Computed longitudinal speed of sound and Young's modulus across crystals that contain selenium

The table below lists the longitudinal speed of sound and Young's modulus of 10 crystals that contain selenium, all calculated with SevenNet-l3i5 in SevenNet 0.13.0.

```
crystal       structure  longitudinal speed of sound (km/s)  Young's modulus (GPa)
Mg3Zn2Se2S3         R3m                                4.96                   49.8
RbNbSe3            Amm2                                3.54                   33.1
Zn2Cd2Te2SeS       Amm2                                3.62                   44.8
ThZnSe3            Cmcm                                3.62                   58.2
Tl3BiSe3            R3m                                1.41                    9.2
ThCdSe3            Cmcm                                3.54                   52.4
Cd4TeSe3          P-43m                                3.28                   34.9
Zn2SeO             Cmmm                                4.40                   59.2
La4Se3N2           Pnnm                                4.10                   70.5
Zn4Te3Se           P3m1                                3.68                   50.7
```

On the whole, a higher Young's modulus goes along with a higher longitudinal speed of sound in this set. This does not hold for ThZnSe3 and Mg3Zn2Se2S3: the Young's modulus of ThZnSe3 is higher (58.2 GPa compared with 49.8 GPa), but its longitudinal speed of sound is lower, 3.62 km/s against 4.96 km/s. La4Se3N2 has the highest Young's modulus in the table at 70.5 GPa, while Tl3BiSe3 has the lowest at 9.2 GPa.